For 8 crystals of space group Fmm2 that contain selenium, the lattice parameter b and lattice parameter a were calculated with r2SCAN in the unnamed plane-wave code and are given in the table.

```
crystal,b (Å),a (Å)
In2Ag2TeSe3,8.68,8.5066
MgCu2SiSe2S2,7.83,7.8118
Na4Ag3AuTe2Se2,8.76,8.7405
Zn3CdTe2Se2,8.53,8.4921
Sc2Ag2TeSe3,8.79,8.7127
Ga2Ag2TeSe3,8.19,7.9901
Na4AgAu3Te2Se2,8.74,8.7418
ZnCd3Te2Se2,8.87,8.7968
```

Most crystals with a larger lattice parameter b also show a larger lattice parameter a. Sc2Ag2TeSe3 has a larger lattice parameter b than Na4AgAu3Te2Se2, 8.79 Å against 8.74 Å. Its lattice parameter a is nevertheless smaller, 8.7127 Å against 8.7418 Å. The largest lattice parameter b in the table belongs to ZnCd3Te2Se2, at 8.87 Å, and the smallest to MgCu2SiSe2S2, at 7.83 Å.

These results do not establish that every crystal listed can be synthesised. Some of the crystals are known only from calculations.